**Exercise: comparing densities of states near the Fermi level across crystals of space group P4/mbm**

Here are 17 crystals of space group P4/mbm together with their densities of states near the Fermi level. These values are calculated, not measured: the method is r2SCAN, and the program is GPAW 26.7.0. Note the difference in kind here: the mean atomic mass comes from the formula alone, not from the calculations.

```
crystal,DOS within 0.2 eV of the Fermi level (states/eV per atom),mean atomic mass (u)
Ca2Au2Pb,0.376,136.26
Hf3Ge2,0.599,136.15
Hf3Si2,0.626,118.33
OsRe2B2,0.509,116.85
CsAsTe2,0.652,115.76
Ge2Sn3,0.435,100.28
TiTa2Si2,0.249,93.19
KAsTe2,0.631,92.30
FeRe2B2,0.615,89.98
Zr3Ga2,1.044,82.62
Ga3Ge2,0.445,70.89
Al2Mo3,0.756,68.36
Mo3B2,0.470,61.89
MgSc2Ga2,0.629,50.73
LiSc2Ga2,0.684,47.26
LuB2C2,0.158,44.12
V3B2,0.330,34.89
```

Comparing density of states near the Fermi level with mean atomic mass, we find no clear relation between the two in this table. A useful pair to look at is KAsTe2 and MgSc2Ga2. With a density of states near the Fermi level of 0.631 states/eV per atom and 0.629 states/eV per atom they are close, yet the mean atomic mass is 92.30 u for KAsTe2 and 50.73 u for MgSc2Ga2.